Band gap and density for a set of crystals that contain germanium

The table lists band gap and density for 13 crystals that contain germanium. All values were calculated with revPBE in VASP.

```
crystal             band gap (eV)  density (g/cm³)
ZrSi5Ge3C3 (Pm)               0.0             4.22
Si2Ge3Sn (C222_1)             0.3             4.37
Ge5C3 (P-43m)                 0.0             5.52
SiGeSn2O8 (P-1)               1.1             5.96
RuGe (CsCl type)              0.0            10.16
NbGe2 (P6_222)                0.0             7.91
ZrSi3Ge2N8 (R-3m)             0.7             5.07
Si6GeC (Pm)                   0.0             2.89
Ca2MgGe2Pb (P-4m2)            0.0             4.24
Si3Ge (P2/m)                  0.3             3.03
Sr2OsGeO6 (Fm-3m)             0.0             7.14
Zr2Si3GeN8 (R-3m)             2.2             5.04
SiGeSn2O8 (P1)                2.6             3.33
```

Of all crystals listed, RuGe has the highest density (10.16 g/cm³) and Si6GeC the lowest (2.89 g/cm³). We find no clear trend of the density with the band gap in this set. The calculated volumes are from revPBE. They are usually slightly larger than measured, so the densities are slightly low. These calculations do not tell us whether each crystal can be made. Some of them exist only on paper.